## Crystals that contain silicon: calculated estimated Vickers hardness and heat capacity at 300 K

This table gives the estimated Vickers hardness and heat capacity at 300 K of 9 crystals that contain silicon. Every value was computed with PET-OMAD-S using UPET.

```
crystal          estimated Vickers hardness (GPa)  isobaric heat capacity at 300 K (J/(K·mol of atoms))
Si3Sn (P-4m2)                                 5.3                                                    21
Si3Ge (Fmm2)                                  5.0                                                    21
Si3Ge (P-4m2)                                 7.2                                                    21
Si7Sn (P-43m)                                 6.2                                                    21
Si7Ge (P-43m)                                 7.5                                                    20
Si7C (Amm2)                                   9.0                                                    19
SiSn3C4 (P-43m)                              13.3                                                    18
Si4GeC3 (P-43m)                              15.8                                                    17
Si3SnC4 (P-43m)                              21.9                                                    15
```

The 4 crystals that contain carbon have a mean heat capacity at 300 K of 17 J/(K·mol of atoms), the others one of 21 J/(K·mol of atoms). Sorting by estimated Vickers hardness shows a tendency: the higher the estimated Vickers hardness, the lower the heat capacity at 300 K, with some departures.